Calculated values of band gaps follow for 10 crystals of two elements. Method: PBEsol. Program: the unnamed code. Note on the mass column: it is taken from the formula and was not calculated.

| crystal | mean atomic mass (u) | band gap (eV) |
|---|---|---|
| NiCl2 (R-3m) | 43.2 | 0.9 |
| GaS (R-3m) | 50.9 | 1.7 |
| MgO2 (Pa-3) | 18.8 | 4.0 |
| CoP (Pnma) | 45.0 | 0.0 |
| LiH (CsCl type) | 4.0 | 0.4 |
| Co7W6 (R-3m) | 116.6 | 0.0 |
| As2Te (I4_1/amd) | 92.5 | 0.0 |
| NiBi (NiAs type) | 133.8 | 0.0 |
| YN (rock salt) | 51.5 | 0.1 |
| Cu2Au (I4/mmm) | 108.0 | 0.0 |

Crystals with a larger band gap mostly have a lower mean atomic mass. GaS and LiH do not fit. With 1.7 eV against 0.4 eV, GaS has the larger band gap. Its mean atomic mass, 50.9 u, is nonetheless higher than that of LiH, 4.0 u.

Band gaps from PBEsol are usually smaller than measured ones.